**Work function, surface energy and density of states near the Fermi level in a set of films with (110) faces**

We used GPAW 26.7.0 with LDA to calculate the work function, surface energy and density of states near the Fermi level of 18 films with (110) faces. The table shows what came out.

| crystal | crystal structure | film | work function (eV) | surface energy (J/m²) | DOS within 0.2 eV of the Fermi level (states/eV per atom) |
|---|---|---|---|---|---|
| InIrBi(110) | half-Heusler | 6.8 Å | 4.6 | 0.980 | 0.65 |
| WAs(110) | I4_1md | 4.7 Å | 4.9 | 1.399 | 0.60 |
| ZrN(110) | rock salt | 9.6 Å | 3.1 | 3.044 | 0.36 |
| WSi2(110) | I4/mmm | 6.8 Å | 4.6 | 2.587 | 0.69 |
| CdSe(110) | rock salt | 9.9 Å | 5.1 | 0.707 | 0.23 |
| VN(110) | zinc blende | 10.8 Å | 4.8 | 1.913 | 0.81 |
| Cr3Te(110) | Fm-3m | 4.2 Å | 4.4 | 1.201 | 1.33 |
| AlRu(110) | CsCl type | 12.5 Å | 5.0 | 2.599 | 0.89 |
| HfC(110) | rock salt | 8.1 Å | 4.0 | 4.081 | 0.44 |
| Hf2Cu(110) | I4/mmm | 6.6 Å | 4.2 | 2.224 | 1.28 |
| Au(110) | fcc | 11.4 Å | 5.0 | 1.861 | 0.26 |
| Nb(110) | bcc | 9.2 Å | 4.8 | 2.410 | 1.22 |
| HfTiN2(110) | P4/mmm | 6.5 Å | 2.7 | 1.740 | 0.44 |
| CoNiSiSn(110) | P4mm | 6.8 Å | 4.7 | 1.060 | 0.68 |
| ZrHfC2(110) | P4/mmm | 6.9 Å | 4.1 | 2.076 | 0.21 |
| MoSiGe(110) | I4mm | 4.6 Å | 4.5 | 2.188 | 0.76 |
| Si2Sn(110) | I4_1/amd | 8.7 Å | 4.8 | 1.162 | 0.51 |
| MnZnS2(110) | P4/mmm | 9.8 Å | 4.3 | 0.548 | 0.45 |

Of all the crystals in the table, Cr3Te(110) has the highest density of states near the Fermi level (1.33 states/eV per atom) and ZrHfC2(110) the lowest (0.21 states/eV per atom). We looked for a link between the surface energy and the density of states near the Fermi level, but in this table there is no clear one.